Films with (010) faces: work function and density of states near the Fermi level

Here we look at 13 films with (010) faces. For each of them the table gives the work function and density of states near the Fermi level, calculated with RPBE in VASP. Before these calculations, the structures had been relaxed with another method, PBEsol.

```
crystal        crystal structure                    film  work function (eV)  DOS within 0.2 eV of the Fermi level (states/eV per atom)
TiCoMo(010)                 Ima2                  11.7 Å                3.52                                                        1.2
MgAl2Cu2(010)                  –  9 Å, Mg at the surface                3.60                                                        0.4
Al2InCu2(010)                  –  9 Å, In at the surface                3.82                                                        0.4
Al2Cu2Sn(010)                  –  9 Å, Sn at the surface                4.04                                                        0.4
Al3Cu2(010)                    –  9 Å, Al at the surface                4.06                                                        0.4
CoNiSiGe(010)             Pmc2_1                  17.5 Å                4.15                                                        0.4
Nb2AsP(010)                 Imm2                   5.1 Å                4.26                                                        0.9
HfTiSi4(010)                Amm2                   7.2 Å                4.39                                                        0.7
TiNbSi4(010)                Amm2                   5.3 Å                4.44                                                        0.7
PdPtSiGe(010)             P2_1/m                   7.2 Å                4.52                                                        0.4
Ta2AsP(010)                 Imm2                  10.2 Å                4.55                                                        0.5
NiPdSi2(010)              Pmn2_1                  16.1 Å                4.65                                                        0.4
IrTe2(010)                  C2/m                   6.0 Å                4.78                                                        0.6
```

No clear connection between the density of states near the Fermi level and the work function can be seen among the crystals listed. Of all the crystals listed, IrTe2(010) has the largest work function, at 4.78 eV. The smallest work function belongs to TiCoMo(010), at 3.52 eV. The mean work function is 3.88 eV for the 4 crystals that contain copper, and 4.36 eV for those that do not.